The table holds calculated mean nearest-neighbour distance, density and density of states near the Fermi level of 13 crystals that contain carbon. Method: PBE+D3(BJ). Program: VASP. The mean atomic mass comes from the formula, not from the calculations.

| crystal | structure | mean nearest-neighbour distance (Å) | density (g/cm³) | mean atomic mass (u) | DOS within 0.2 eV of the Fermi level (states/eV per atom) |
|---|---|---|---|---|---|
| Li2C3 | C2/m | 1.6979 | 1.81 | 9.98 | 0.144 |
| CuC2S2N2 | P-1 | 1.4079 | 2.54 | 25.67 | 0.244 |
| CuSe2C2N2 | P-1 | 1.4521 | 3.52 | 39.07 | 0.281 |
| V2CO2 | I-4m2 | 1.8170 | 4.07 | 29.18 | 0.760 |
| VSiBC | R3m | 1.8503 | 4.67 | 25.46 | 0.428 |
| SnC | P6_3/mmc | 2.0658 | 4.88 | 65.36 | 0.018 |
| NbPC2 | P6_3mc | 1.8538 | 5.37 | 36.98 | 0.719 |
| LaYC2I2 | Cm | 2.3011 | 5.42 | 84.27 | 0.297 |
| Nb2CS2 | P-3m1 | 2.3264 | 5.65 | 52.39 | 0.276 |
| GeC | rock salt | 2.1728 | 6.85 | 42.32 | 0.416 |
| VBiC2 | P3m1 | 2.0990 | 7.67 | 70.99 | 0.491 |
| Nb4C3 | R-3m | 2.1810 | 7.93 | 58.24 | 0.388 |
| WSeC | Pmn2_1 | 2.0368 | 9.98 | 91.61 | 0.360 |

Where the density is higher, the mean atomic mass is mostly higher too. Compare GeC and SnC. For GeC, the density is 6.85 g/cm³, for SnC it is 4.88 g/cm³. So the density of GeC is higher. But the mean atomic mass of GeC, 42.32 u, is lower than that of SnC, 65.36 u. SnC is less dense than GeC although its atoms are heavier. They take up more room (22.2 Å³ per atom against 10.3 Å³). That is the whole reason, since density is mean atomic mass over volume per atom. WSeC has the highest density in the table, 9.98 g/cm³. The lowest density belongs to Li2C3, with 1.81 g/cm³.